For 8 crystals of 5 elements, the densities of states near the Fermi level were calculated with PW91 using GPAW. The results are given in the table below. All crystal structures had been relaxed with PBEsol before these calculations. The mean atomic mass was not calculated but followed directly from the formula of each crystal.

```
crystal               mean atomic mass (u)  DOS within 0.2 eV of the Fermi level (states/eV per atom)
SrCaHfTaO6 (I-4)                      58.3                                                       0.24
Sr2Fe2S2OF2 (I4/mmm)                  45.0                                                       0.45
SrCaHfIrO6 (I-4)                      59.4                                                       0.43
SrCaTaFeO6 (F-43m)                    46.0                                                       0.23
Al2GaInAs3N (Amm2)                    59.7                                                       0.17
Ca2Fe2S2OF2 (I4/mmm)                  34.4                                                       0.45
SrCaNbFeO6 (F-43m)                    37.2                                                       0.38
CoPdPt2Si2Ge2 (I4mm)                  94.6                                                       0.21
```

A tendency was seen for the mean atomic mass to be lower in crystals with a higher density of states near the Fermi level. Compared with SrCaTaFeO6, SrCaHfIrO6 had a higher density of states near the Fermi level (0.43 states/eV per atom against 0.23 states/eV per atom) but a higher mean atomic mass (59.4 u against 46.0 u), contrary to the trend. A mean density of states near the Fermi level of 0.38 states/eV per atom was found for the 4 crystals that contain iron, against 0.26 states/eV per atom for the others.